The table below covers 15 crystals that contain lithium. The density and minimum direct gap in it were calculated with r2SCAN, using the unnamed code.

```
crystal      structure  density (g/cm³)  minimum direct gap (eV)
Na2LiCuSe2       P-6m2             3.82                     0.75
Li5AgTe3         P-62m             3.77                     1.05
BaLiAgGeSe4        I-4             5.05                     1.17
LiTa2AgS6           R3             5.60                     1.25
Li2HgSiSe4       I-42m             4.83                     1.75
Li2CdGeSe4       I-42m             4.36                     1.88
LiLaNb2O7        I-4m2             4.98                     2.31
Li2CuPS4           I-4             2.64                     2.39
BaLi2GeS4        I-42m             3.23                     2.58
LiAlS2        P6_3/mmc             2.09                     2.84
Li2WSnO6          P4/m             6.09                     3.15
NaLiNbSbO6          R3             5.08                     3.71
LiAsO3             R-3             4.54                     4.82
CsLiZnF4        P4/mmm             4.13                     5.98
Li2SiO3         Cmc2_1             2.55                     6.37
```

If you try to match minimum direct gap against density, nothing systematic comes out here. Among these crystals, Li2WSnO6 has the highest density, 6.09 g/cm³, while LiAlS2 has the lowest, 2.09 g/cm³.